Crystals that contain oxygen: formation energy and density of states near the Fermi level

The table lists 18 crystals that contain oxygen. For each one it gives the formation energy and density of states near the Fermi level. All values were calculated with PBEsol in VASP 6.6.1.

```
crystal           structure  formation energy (eV/atom)  DOS within 0.2 eV of the Fermi level (states/eV per atom)
ZnWO3                  R-3c                     -1.5906                                                       0.41
InCd2PO2             I4/mmm                     -0.5147                                                       0.11
InAuO                P4/mmm                      0.0095                                                       0.34
Sr2CoTeO6              I4/m                     -1.9459                                                       0.59
SrCrO2               P4/mmm                     -2.1759                                                       0.74
FeRuBi2O6                Cm                     -1.0802                                                       0.66
KCeRu2O6             P4/mmm                     -1.8019                                                       1.02
BaY2CoO5               Immm                     -2.8513                                                       0.19
AlRuSb2O6              C2/m                     -1.4214                                                       0.34
OsTcO6               P4/mmm                     -1.2763                                                       0.29
LaAuO3     cubic perovskite                     -1.4928                                                       0.15
TiCo2PbO6                R3                     -1.5739                                                       0.77
TiRuPb2O6              I4/m                     -1.7383                                                       0.32
InIO3                  P6_3                     -0.5336                                                       0.30
Sr2ZrVO6             P4/mmm                     -3.0696                                                       0.29
V2PNO                  P2/m                     -1.0643                                                       0.79
Sr2FeCoO6             Fm-3m                     -1.9760                                                       0.42
Ca2FeO3                Immm                     -2.4146                                                       0.50
```

The density of states near the Fermi level is highest for KCeRu2O6 (1.02 states/eV per atom) and lowest for InCd2PO2 (0.11 states/eV per atom). The density of states near the Fermi level does not tell you much about the formation energy here. We see no clear trend. Of the crystals listed, 3 contain indium. Their density of states near the Fermi level averages 0.25 states/eV per atom, against 0.50 states/eV per atom for the others.